### Results for point defects in crystals that contain gold: maximum atomic spin moment, distance to the site's neighbours and change in volume per atom

This table collects calculated maximum atomic spin moment, distance to the site's neighbours and change in volume per atom for 7 point defects in crystals that contain gold. The calculations used r2SCAN and were carried out in the unnamed plane-wave code.

```
crystal,crystal structure,defect,max. spin moment of an atom (μB),mean distance to neighbours (Å),change in volume (%)
CeAuSn,P6_3mc,25% La,1.0,3.5065,1.5
Au5Sn,R32,"V-doped, cell of 24 atoms",2.8,2.9234,-0.4
TiAu2,I4/mmm,"Ag-doped, cell of 27 atoms",0.5,2.8323,0.0
NbAu3Te4,P-43m,"Cd-doped, cell of 32 atoms",0.4,2.7972,2.1
AuSn,NiAs type,"Fe-doped, cell of 32 atoms",2.8,2.7603,-1.3
CsAuO,I4/mmm,8.33% F,0.2,2.7193,1.0
AuPO4,C2/c,"Pt-doped, cell of 36 atoms",0.5,1.9630,-0.1
```

Across the table, Cd-doped NbAu3Te4 is at the top end of the change in volume per atom range with 2.1 %, and Fe-doped AuSn is at the bottom end with -1.3 %. There is an inverse tendency: where the maximum atomic spin moment is larger, the change in volume per atom is usually smaller. CeAuSn with 25% La is an exception to this: its maximum atomic spin moment is larger than that of Ag-doped TiAu2 (1.0 μB against 0.5 μB), yet its change in volume per atom is larger (1.5 % against 0.0 %).